# Calculated formation energy, mean nearest-neighbour distance and effective electron mass of crystals that contain gallium

For this exercise I calculated the formation energy, mean nearest-neighbour distance and effective electron mass of 11 crystals that contain gallium with PBEsol, running the unnamed code, and collected the results in the table below. Only the mean atomic mass is not a calculated result here. The formula determines it.

```
crystal            formation energy (eV/atom)  mean nearest-neighbour distance (Å)  mean atomic mass (u)  electron mass (mₑ)
YGaO3 (R-3)                            −2.617                               2.0161                    41                0.30
BaGa2O4 (P6_322)                       −2.249                               1.9780                    49                0.35
ScGa2InO6 (P1)                         −2.175                               1.9294                    40                0.29
ZnAlGaSe4 (I-4)                        −0.707                               2.4152                    68                0.16
Ga2Se3 (P6_122)                        −0.533                               2.3892                    75                0.12
Al2Ga4SbP5 (Pm)                        −0.350                               2.3764                    51                0.13
AlGaInAs2P (Cc)                        −0.334                               2.4293                    65                0.07
GaInCdTe4 (I-4)                        −0.328                               2.6872                   115                0.09
Al2GaInSbP3 (P1)                       −0.311                               2.4132                    57                0.13
YGa2In3N6 (P3m1)                       −0.191                               2.2642                    55                0.25
Al2GaIn2B3P8 (Pm)                      −0.137                               2.1649                    40                0.35
```

A mean effective electron mass of 0.31 mₑ holds for the 3 crystals that contain oxygen, and one of 0.16 mₑ for all others. A larger effective electron mass tends to come with a smaller mean nearest-neighbour distance here, although the pattern is not strict. Not every pair fits. The mean nearest-neighbour distance of Al2GaIn2B3P8 is larger than that of ScGa2InO6 (2.1649 Å against 1.9294 Å), although the effective electron mass of Al2GaIn2B3P8 is larger (0.35 mₑ against 0.29 mₑ).